**Calculated density of states near the Fermi level, formation energy, density and mean nearest-neighbour distance of crystals that contain niobium**

Listed below are 12 crystals that contain niobium together with their density of states near the Fermi level, formation energy, density and mean nearest-neighbour distance. These values were obtained from calculations with PBE performed in VASP.

| crystal | DOS within 0.2 eV of the Fermi level (states/eV per atom) | formation energy (eV/atom) | density (g/cm³) | mean nearest-neighbour distance (Å) |
|---|---|---|---|---|
| Nb2S5 (I4/mmm) | 0.45 | −0.5141 | 2.4 | 2.33 |
| TaNbS5 (Pm) | 0.57 | −0.6076 | 4.2 | 2.39 |
| NbGe2Sn (P-4m2) | 0.77 | 0.5214 | 5.3 | 2.59 |
| Ti5Nb (Pmmm) | 1.74 | 0.0829 | 5.3 | 2.88 |
| ScNb (WC type) | 1.15 | 0.2010 | 5.6 | 3.07 |
| Nb2Si2C3 (I4/mmm) | 0.51 | 0.4377 | 5.7 | 2.10 |
| TaNbMo2P4 (Imm2) | 0.49 | −0.8075 | 8.0 | 2.49 |
| NbMoAs4 (C2/m) | 0.57 | −0.1762 | 8.1 | 2.77 |
| TaNb2WB4 (R3m) | 0.27 | −0.5340 | 10.3 | 2.28 |
| Ta2Nb2MoC5 (Imm2) | 0.43 | −0.4837 | 10.5 | 2.22 |
| Ta2Nb2CN3 (Cm) | 0.33 | −0.8970 | 11.4 | 2.17 |
| Nb2W (P-3m1) | 0.95 | −0.0423 | 11.8 | 2.82 |

The density of states near the Fermi level and the mean nearest-neighbour distance tended to rise together: where the density of states near the Fermi level was higher, the mean nearest-neighbour distance was usually larger as well. An exception to this tendency was Nb2Si2C3: its density of states near the Fermi level was higher than that of TaNb2WB4 (0.51 states/eV per atom against 0.27 states/eV per atom), yet its mean nearest-neighbour distance was smaller (2.10 Å against 2.28 Å).